Listed below are 15 gallium-doped crystals. Their distance to the site's neighbours and change in volume per atom were calculated in VASP 6.6.1 with PBEsol.

```
crystal     crystal structure                                                              defect  mean distance to neighbours (Å)  change in volume (%)
Cs2NiO2                I4/mmm                                          Ga-doped, cell of 25 atoms                             1.69                  0.45
Na2PdC2                 P-3m1  Ga-doped, −2% biaxial strain in the (0001) plane, cell of 30 atoms                             1.84                 -0.01
MgZnO2                   P3m1                                          Ga-doped, cell of 32 atoms                             1.90                  0.86
MgZn2Cd3O6               P3m1                                          Ga-doped, cell of 36 atoms                             1.90                 -0.07
Cr2CdO4                spinel                                          Ga-doped, cell of 28 atoms                             1.93                 -2.15
SiC                      Amm2   Ga-doped, +3% biaxial strain in the (001) plane, cell of 32 atoms                             2.10                  0.74
MnGeO3                    R-3                                          Ga-doped, cell of 40 atoms                             2.12                  0.51
Al2PbS4                  Cccm                                          Ga-doped, cell of 28 atoms                             2.29                  0.05
Si11Sn                  P-4m2                                          Ga-doped, cell of 48 atoms                             2.40                 -0.99
ReTeS                   F-43m                                          Ga-doped, cell of 24 atoms                             2.44                  3.83
Ru4SiGe3                   R3                                          Ga-doped, cell of 32 atoms                             2.51                  0.39
AlIr                CsCl type                                          Ga-doped, cell of 32 atoms                             2.60                  0.19
MnSe                rock salt                                          Ga-doped, cell of 28 atoms                             2.69                  0.35
MgCdHgTe3                P3m1                                          Ga-doped, cell of 24 atoms                             2.76                  0.19
HfAl3                  I4/mmm                                          Ga-doped, cell of 32 atoms                             2.88                 -0.09
```

Change in volume per atom shows no clear dependence on distance to the site's neighbours among these crystals. The 3 crystals that contain cadmium have a mean change in volume per atom of -0.68 %, the others 0.52 %.